Calculated formation energy and volume per atom are given for 6 crystals of four elements, using vdW-DF as implemented in SIESTA.

| crystal | formation energy (eV/atom) | volume per atom (Å³) |
|---|---|---|
| NbWCN (R3m) | -0.462 | 11.3 |
| Ti2GePbO6 (I4mm) | -2.479 | 14.6 |
| Ta2Nb4C3N3 (P3m1) | -0.953 | 11.3 |
| Ta2NbCN2 (Cm) | -1.055 | 12.1 |
| Ti2NbWO8 (Pm) | -2.806 | 11.5 |
| Hf2NbWO8 (Pm) | -2.969 | 12.6 |

Crystals that contain oxygen (3 in total) have a mean volume per atom of 12.9 Å³, against 11.6 Å³ for the others. The data show a tendency for volume per atom to be smaller where formation energy is higher. An exception is Ti2GePbO6, whose formation energy of -2.479 eV/atom exceeds that of Ti2NbWO8 (-2.806 eV/atom), yet whose volume per atom (14.6 Å³) is larger than that of Ti2NbWO8 (11.5 Å³). Calculations of this kind do not show whether all of these crystals can be made, and some exist only on paper.